Listed below are the density of states near the Fermi level, surface energy and work function of 16 films that contain nickel. All values were calculated with PBE in CP2K 2026.2.

| crystal | crystal structure | film | DOS within 0.2 eV of the Fermi level (states/eV per atom) | surface energy (J/m²) | work function (eV) |
|---|---|---|---|---|---|
| Sc2Ni2Sn(100) | P4/mbm | 7.1 Å | 0.7 | 1.4 | 3.42 |
| Ni2WMo2(100) | C2/m | 7.9 Å | 0.9 | 2.8 | 4.05 |
| Ni3Sn4(110) | C2/m | 7.8 Å | 0.7 | 1.0 | 4.33 |
| AlNi(001) | P2_13 | 9.3 Å | 0.4 | 1.8 | 4.47 |
| NiCuAgSn(110) | F-43m | 6.7 Å | 0.5 | 0.9 | 4.60 |
| NiSb(10-10) | NiAs type | 6.9 Å | 1.0 | 0.8 | 4.66 |
| CoNiCuMo(100) | I-4m2 | 7.2 Å | 1.0 | 2.4 | 4.68 |
| Ga3Ni2(0001) | P-3m1 | 4.9 Å | 0.6 | 1.3 | 4.68 |
| Ni3IrSi2Ge2(100) | I4mm | 11.6 Å | 0.4 | 1.0 | 4.68 |
| NiPtSi2(110) | Pmc2_1 | 9.0 Å | 0.4 | 1.3 | 4.84 |
| Al3NiPt(11-20) | P3m1 | 4.1 Å | 0.5 | 1.5 | 4.85 |
| NiPtW(010) | Imm2 | 9.4 Å | 1.0 | 3.0 | 4.85 |
| NiSi(010) | Pmmn | 9.9 Å | 0.4 | 1.7 | 4.94 |
| CoNi2Si6(100) | I4/mmm | 7.6 Å | 0.3 | 1.4 | 4.95 |
| Ni2AsPS2(001) | P2_1 | 11.3 Å | 0.5 | 0.4 | 4.97 |
| NiRuSi4(100) | C2/m | 18.8 Å | 0.3 | 1.2 | 5.07 |

NiPtW(010) has the highest surface energy in the table (3.0 J/m²), and Ni2AsPS2(001) has the lowest surface energy (0.4 J/m²). In this set, the surface energy does not follow the density of states near the Fermi level in any clear way.